# Calculated maximum atomic spin moment and substitution energy of platinum-doped crystals that contain nickel

This table brings together the maximum atomic spin moment and substitution energy of 7 platinum-doped crystals that contain nickel. The numbers come from calculations with PBE in VASP.

| crystal | crystal structure | defect | max. spin moment of an atom (μB) | substitution energy (eV) |
|---|---|---|---|---|
| Fe2Ni | I4/mmm | Pt-doped, −2% biaxial strain in the (001) plane, cell of 27 atoms | 2.503 | -0.27 |
| HfNi5 | F-43m | Pt-doped, cell of 24 atoms | 0.176 | -0.35 |
| NiAg | R-3m | Pt-doped, cell of 32 atoms | 0.422 | -0.41 |
| FeNi2 | I4/mmm | Pt-doped, cell of 27 atoms | 2.726 | -0.25 |
| NiCu | WC type | Pt-doped, cell of 36 atoms | 0.167 | -0.46 |
| FeNi3 | I4/mmm | Pt-doped, cell of 32 atoms | 2.902 | 0.02 |
| Fe3Co2Ni | P-3m1 | Pt-doped, cell of 36 atoms | 2.803 | -0.21 |

At the top of the range, the substitution energy of Pt-doped FeNi3 is highest, at 0.02 eV. At the bottom sits Pt-doped NiCu, with -0.46 eV. As a rule, though not without exceptions, a crystal with a higher substitution energy in this table also has a larger maximum atomic spin moment. Compare Pt-doped HfNi5 with Pt-doped NiAg: the substitution energy is higher for Pt-doped HfNi5 (-0.35 eV against -0.41 eV), while the maximum atomic spin moment is smaller (0.176 μB against 0.422 μB). For the 4 entries that contain iron, the mean substitution energy comes to -0.18 eV, while the remaining crystals average -0.41 eV.